Crystals that contain magnesium and their density and Poisson's ratio

The table below lists the density and Poisson's ratio of 13 crystals that contain magnesium. All values were calculated with PET-OMAD-S in UPET 0.3.1. These results did not settle which of the crystals could actually be made. Some of them were purely hypothetical.

```
crystal        structure  density (g/cm³)  Poisson's ratio
MgAgN               Pnma             6.23           0.3223
MgGeAs2            I-42d             4.16           0.3055
MgGeSbAs      I2_12_12_1             4.40           0.3196
K4Mg4SbP3           I4mm             2.46           0.2306
Mg2Zn2CdTe5        I-4m2             4.93           0.3277
MgBeSe2             P3m1             3.73           0.2984
Mg2SiGeSe6            R3             4.78           0.2979
MgAu           CsCl type            10.66           0.3349
YMg2AsC             P4mm             4.11           0.2166
MgCdAg2          Heusler             8.21           0.3752
Mg4Ag4BiSb3        P-43m             6.64           0.3831
MgCdW2O6          Pmn2_1             9.25           0.3182
Mg2Ge2SbAs2P          C2             4.07           0.3190
```

Crystals with a higher density generally also had a higher Poisson's ratio. A comparison of Mg2SiGeSe6 and Mg2Ge2SbAs2P gave a contrary result: Mg2SiGeSe6 had a higher density (4.78 g/cm³, against 4.07 g/cm³ for Mg2Ge2SbAs2P), but its Poisson's ratio was lower (0.2979, against 0.3190).

A further exception was MgCdW2O6, which had a higher density than Mg2Zn2CdTe5 (9.25 g/cm³ against 4.93 g/cm³), yet its Poisson's ratio of 0.3182 was lower than that of Mg2Zn2CdTe5, at 0.3277. The highest density in the table was found for MgAu (10.66 g/cm³), the lowest for K4Mg4SbP3 (2.46 g/cm³).